### Computed formation energy, elastic constant C11 and density of crystals that contain silver

All values in the table come from PET-OMAD-S calculations in UPET, and they cover the formation energy, elastic constant C11 and density of 9 crystals that contain silver.

```
crystal     structure  formation energy (eV/atom)  C11 (GPa)  density (g/cm³)
Ag9Pd5           P3m1                        0.00        203            11.25
TiAlAgIr        F-43m                       -0.52        199            10.43
TiAlAgRu        F-43m                       -0.35        180             8.01
Cu4Ag2AuSn       P3m1                        0.18        147            10.65
ScAgSeS           R3m                       -1.14        128             5.55
AlAgS2          I-42d                       -0.76         90             3.99
In2AgAsSe2      I-4m2                       -0.30         80             5.71
KIn6Ag4         P-6m2                       -0.10         80             7.57
BaTiAg2Sb4       P4mm                       -0.34         79             7.44
```

On the whole, the elastic constant C11 rises with the density in this table. Against this, BaTiAg2Sb4 has a higher density than AlAgS2 (7.44 g/cm³ against 3.99 g/cm³), while its elastic constant C11 is lower: 79 GPa against 90 GPa. Looking at elastic constant C11, Ag9Pd5 comes out highest at 203 GPa and BaTiAg2Sb4 lowest at 79 GPa.